# Table: density, volume per atom and minimum direct gap of crystals of space group Amm2

For 10 crystals of space group Amm2, the density, volume per atom and minimum direct gap were calculated with PBE using VASP, and the results are collected in the table below. With PBE, calculated volumes tend to be slightly larger than measured ones, so the densities come out slightly low.

| crystal | density (g/cm³) | volume per atom (Å³) | minimum direct gap (eV) |
|---|---|---|---|
| Cs2LiSbBr6 | 3.825 | 37.9 | 0.566 |
| CsPbCl3 | 4.036 | 36.7 | 2.381 |
| NaNbO3 | 4.271 | 12.7 | 3.081 |
| Al3InAs4 | 4.126 | 24.9 | 0.966 |
| KZr2AlO6 | 3.071 | 18.6 | 3.536 |
| Zn3CdS4 | 4.192 | 21.6 | 1.563 |
| MgZnSi4O10 | 3.818 | 9.8 | 4.281 |
| KScZr2O6 | 4.172 | 14.4 | 3.665 |
| SrZr2PbO6 | 6.424 | 14.8 | 3.654 |
| BaMgTi2O6 | 4.505 | 13.0 | 3.228 |

At the top of the range for minimum direct gap is MgZnSi4O10, with 4.281 eV. At the bottom is Cs2LiSbBr6, with 0.566 eV. There is a general tendency for the volume per atom to fall as the minimum direct gap rises: a larger minimum direct gap mostly goes with a smaller volume per atom.

Compare SrZr2PbO6 with NaNbO3: SrZr2PbO6 has the larger minimum direct gap (3.654 eV against 3.081 eV) but the larger volume per atom (14.8 Å³ against 12.7 Å³). Averaged over the 6 crystals that contain oxygen, the minimum direct gap is 3.574 eV. The remaining crystals average 1.369 eV.